Density and volume per atom of crystals that contain silicon

For 12 crystals that contain silicon, the density and volume per atom given here were calculated with PET-MAD-S 1.6, using UPET. The column for mean atomic mass needs no calculation, since it follows from the chemical formula.

```json
[
  {"crystal": "SiSn7 (Cm)", "density (g/cm³)": 5.35, "mean atomic mass (u)": 107.4, "volume per atom (Å³)": 33.357},
  {"crystal": "Na2SrSiS4 (I-4)", "density (g/cm³)": 2.41, "mean atomic mass (u)": 36.2, "volume per atom (Å³)": 24.928},
  {"crystal": "Zr2Si3Ge4C (R3m)", "density (g/cm³)": 5.17, "mean atomic mass (u)": 56.9, "volume per atom (Å³)": 18.278},
  {"crystal": "ZrTaSi2 (Pmn2_1)", "density (g/cm³)": 8.42, "mean atomic mass (u)": 82.1, "volume per atom (Å³)": 16.192},
  {"crystal": "Ti2Ta2Si3Ge (Pmm2)", "density (g/cm³)": 8.31, "mean atomic mass (u)": 76.8, "volume per atom (Å³)": 15.345},
  {"crystal": "CoIrRu2Si8 (R3m)", "density (g/cm³)": 6.49, "mean atomic mass (u)": 56.5, "volume per atom (Å³)": 14.465},
  {"crystal": "TiTaVMoSi8 (Pmm2)", "density (g/cm³)": 6.03, "mean atomic mass (u)": 50.0, "volume per atom (Å³)": 13.767},
  {"crystal": "YScSi2O7 (C2)", "density (g/cm³)": 3.75, "mean atomic mass (u)": 27.5, "volume per atom (Å³)": 12.167},
  {"crystal": "Hf2SiN4 (spinel)", "density (g/cm³)": 9.19, "mean atomic mass (u)": 63.0, "volume per atom (Å³)": 11.382},
  {"crystal": "SiGePb2O8 (C2/m)", "density (g/cm³)": 7.95, "mean atomic mass (u)": 53.6, "volume per atom (Å³)": 11.190},
  {"crystal": "ZrHf2Si4SnO16 (Immm)", "density (g/cm³)": 6.41, "mean atomic mass (u)": 39.0, "volume per atom (Å³)": 10.091},
  {"crystal": "SiC5 (P3m1)", "density (g/cm³)": 3.41, "mean atomic mass (u)": 14.7, "volume per atom (Å³)": 7.164}
]
```

Of all entries, Na2SrSiS4 has the lowest density at 2.41 g/cm³, and Hf2SiN4 the highest at 9.19 g/cm³. Taken as a whole, the table shows a tendency for the density to be higher in crystals whose mean atomic mass is higher. SiSn7 goes against this trend. Its mean atomic mass is higher than that of SiGePb2O8, 107.4 u against 53.6 u. Yet its density is lower, 5.35 g/cm³ against 7.95 g/cm³. That SiSn7 is less dense than SiGePb2O8 while having heavier atoms is explained by the volume per atom, which is 33.357 Å³ for SiSn7 and 11.190 Å³ for SiGePb2O8. Density follows directly from mass divided by volume per atom. The 3 crystals that contain tantalum have a mean density of 7.59 g/cm³, and the others one of 5.57 g/cm³.